# Table of crystals of space group P3m1 that contain sulfur with minimum optical phonon frequency, lattice parameter a, density and maximum zone-centre phonon frequency without LO shift

The table lists 9 crystals of space group P3m1 that contain sulfur. For each crystal it gives the minimum optical phonon frequency, lattice parameter a, density and maximum zone-centre phonon frequency without LO shift. All values were calculated with Stillinger-Weber in LAMMPS.

| crystal | min. optical phonon at Γ (cm⁻¹) | a (Å) | density (g/cm³) | max. phonon at Γ, no LO shift (cm⁻¹) |
|---|---|---|---|---|
| CdHg7Te2S6 | 18.54 | 4.212 | 7.58 | 359.23 |
| Zn2Hg4Te3S3 | 21.75 | 4.165 | 7.31 | 431.14 |
| Cd2Hg2TeS3 | 37.84 | 4.233 | 6.55 | 356.60 |
| Zn5HgTe3S3 | 31.40 | 4.129 | 5.57 | 412.90 |
| Zn6Te3Se2S | 34.93 | 4.135 | 5.31 | 411.46 |
| Cd6TeSeS4 | 36.64 | 4.212 | 5.24 | 369.43 |
| Zn5CdSe3S3 | 42.76 | 3.969 | 4.82 | 438.87 |
| ZnCd3S4 | 62.42 | 4.061 | 4.70 | 441.68 |
| Zn3SeS2 | 78.97 | 3.892 | 4.50 | 460.74 |

Crystals with a higher density mostly have a lower minimum optical phonon frequency. This is a tendency, not a strict rule. Cd2Hg2TeS3 and Zn6Te3Se2S go against this tendency. Cd2Hg2TeS3 has the higher density, 6.55 g/cm³ against 5.31 g/cm³. Yet its minimum optical phonon frequency is higher, 37.84 cm⁻¹ against 34.93 cm⁻¹.

The 6 crystals that contain tellurium have a mean minimum optical phonon frequency of 30.18 cm⁻¹. The remaining crystals average 61.38 cm⁻¹. The minimum optical phonon frequency ranges from 18.54 cm⁻¹ to 78.97 cm⁻¹. The low end is CdHg7Te2S6. The high end is Zn3SeS2.